This table holds 10 crystals of three elements. For each one it gives the mean nearest-neighbour distance, density and minimum direct gap, as calculated with PBE+SOC in the unnamed plane-wave code.

<table>
<tr><th>crystal</th><th>structure</th><th>mean nearest-neighbour distance (Å)</th><th>density (g/cm³)</th><th>minimum direct gap (eV)</th></tr>
<tr><td>TiPtSi</td><td>half-Heusler</td><td>2.553</td><td>8.79</td><td>1.6</td></tr>
<tr><td>TiPdSi</td><td>half-Heusler</td><td>2.544</td><td>5.97</td><td>1.5</td></tr>
<tr><td>LaAgO2</td><td>R-3m</td><td>2.152</td><td>5.87</td><td>3.1</td></tr>
<tr><td>LiNbO2</td><td>P6_3/mmc</td><td>2.135</td><td>5.63</td><td>1.6</td></tr>
<tr><td>TiNiSi</td><td>half-Heusler</td><td>2.415</td><td>5.15</td><td>1.3</td></tr>
<tr><td>Cd2SeS</td><td>P3m1</td><td>2.597</td><td>5.01</td><td>0.6</td></tr>
<tr><td>Al2GaSb3</td><td>P3m1</td><td>2.692</td><td>4.50</td><td>0.2</td></tr>
<tr><td>ZrSiC2</td><td>P6_3mc</td><td>1.963</td><td>4.41</td><td>0.7</td></tr>
<tr><td>TiSiC2</td><td>P6_3mc</td><td>1.925</td><td>3.51</td><td>1.0</td></tr>
<tr><td>CsNaTe</td><td>P4/nmm</td><td>3.236</td><td>3.43</td><td>1.2</td></tr>
</table>

The density is highest for TiPtSi (8.79 g/cm³) and lowest for CsNaTe (3.43 g/cm³). The table shows a trend. When the minimum direct gap is larger, the density is mostly higher too. Cd2SeS and CsNaTe are a counterexample. With 1.2 eV against 0.6 eV, CsNaTe has the larger minimum direct gap. But its density is lower: 3.43 g/cm³, against 5.01 g/cm³ for Cd2SeS.